The table lists 10 crystals that contain titanium. For each, it gives the maximum zone-centre phonon frequency without LO shift, elastic constant C11 and mean nearest-neighbour distance. All values were calculated with PET-OMat-S in UPET.

```
crystal	structure	max. phonon at Γ, no LO shift (cm⁻¹)	C11 (GPa)	mean nearest-neighbour distance (Å)
CaTiGa4	P6/mmm	222	103.6	2.696
HfTiGe2	P4/mmm	249	162.2	2.663
TiAl4Ag2Mo	P4/mmm	298	182.4	2.727
TiAlInCu	P4mm	303	163.0	2.688
TiAl2Pt3	P-3m1	314	284.8	2.618
Ti2AlAg	P4/mmm	319	153.9	2.812
TiAl2Co3	P-3m1	341	303.5	2.496
TiMo3N4	Pm-3m	404	503.4	2.156
Ti3GaN4	Pm-3m	547	448.3	2.136
TiTaNb4N6	P3m1	555	353.5	2.182
```

The elastic constant C11 tends to go against the mean nearest-neighbour distance. Crystals whose mean nearest-neighbour distance is larger mostly have an elastic constant C11 that is lower. TiAl4Ag2Mo and HfTiGe2 break this trend. TiAl4Ag2Mo has the larger mean nearest-neighbour distance of the two, 2.727 Å against 2.663 Å. Yet its elastic constant C11 is higher: 182.4 GPa against 162.2 GPa. Consider the crystals that contain nitrogen. There are 3 of them. On average their elastic constant C11 is 435.1 GPa, against 193.3 GPa for the others. A calculated result says nothing about synthesis. Some of these crystals have only been predicted.